### Calculated effective electron mass and minimum direct gap for crystals that contain aluminium

In this example, FLEUR and PBEsol were used to calculate the effective electron mass and minimum direct gap for 10 crystals that contain aluminium, and the results are collected in the table below. For the geometry, the structures were taken as relaxed earlier with r2SCAN. Only the mean atomic mass is not calculated here. It is simply derived from the formula of each crystal.

```
crystal,electron mass (mₑ),mean atomic mass (u),minimum direct gap (eV)
AlGaSbAs (R3m),0.1,73.35,0.349
Al2InAsP2 (P3m1),0.3,50.94,1.567
AlInO3 (Imma),0.3,37.96,1.918
BaZrAl2O6 (P4/mmm),0.6,37.85,2.102
ScAlO3 (P4/mbm),0.8,23.99,2.255
Al3AsP2 (P3m1),0.3,36.30,2.372
ZrAl2PbO6 (P4/mmm),0.7,44.84,2.641
ScAlO3 (I4/mcm),1.2,23.99,2.776
Lu2ScAlO6 (C2/m),0.5,51.79,3.817
ScAlO3 (C2/c),2.6,23.99,4.003
```

As a general pattern, the effective electron mass tends to be larger where the minimum direct gap is larger. Some crystals may not follow it. Not every pair follows it. Compare Lu2ScAlO6 and ScAlO3 (P4/mbm): the minimum direct gap of Lu2ScAlO6 is 3.817 eV, that of ScAlO3 (P4/mbm) is 2.255 eV, but for the effective electron mass we find 0.5 mₑ for Lu2ScAlO6 and 0.8 mₑ for ScAlO3 (P4/mbm), so the effective electron mass of Lu2ScAlO6 is smaller. Splitting the table into two groups helps. Those that contain scandium, 4 crystals in all, average 1.3 mₑ in effective electron mass, compared with 0.4 mₑ for the rest. The largest effective electron mass belongs to ScAlO3 (C2/c), at 2.6 mₑ. At the other end sits AlGaSbAs, whose effective electron mass of 0.1 mₑ is the smallest in the table.